Calculated formation energy, mean nearest-neighbour distance and density for crystals that contain gold

We look at 11 crystals that contain gold. Their formation energy, mean nearest-neighbour distance and density were calculated with PBEsol. The code was VASP 6.6.1. The mean atomic mass is not a calculated result. It follows from the formula.

| crystal | mean atomic mass (u) | formation energy (eV/atom) | mean nearest-neighbour distance (Å) | density (g/cm³) |
|---|---|---|---|---|
| NdAu2Sn2 (I4/mmm) | 155 | −0.5345 | 2.875 | 10.8 |
| AuSb3 (I4/mmm) | 141 | 0.2463 | 3.093 | 9.7 |
| In2AuSn2 (I4mm) | 133 | −0.0514 | 3.109 | 9.2 |
| Au2Br3 (R-3c) | 127 | −0.0619 | 2.731 | 8.4 |
| MnFeAu2 (Pmmm) | 126 | 0.1224 | 2.694 | 14.1 |
| LiLaAu4Ge4 (P4mm) | 122 | −0.3891 | 2.656 | 10.1 |
| AlAuTe2 (R3m) | 120 | −0.1570 | 2.637 | 6.6 |
| Ni2Au (I4/mmm) | 105 | 0.1050 | 2.474 | 13.8 |
| RbAuBr4 (P2_1/c) | 100 | −0.8908 | 2.618 | 5.0 |
| Zr2AuBiO6 (P4/mmm) | 68 | −2.1228 | 2.198 | 8.4 |
| Li6InAuS4 (R-3) | 40 | −0.8610 | 2.377 | 3.7 |

The largest mean nearest-neighbour distance in the table belongs to In2AuSn2. The smallest belongs to Zr2AuBiO6. There is a tendency here. A higher mean atomic mass mostly means a larger mean nearest-neighbour distance. Compare NdAu2Sn2 with In2AuSn2. NdAu2Sn2 has the higher mean atomic mass: 155 u against 133 u. Its mean nearest-neighbour distance is smaller, though: 2.875 Å against 3.109 Å.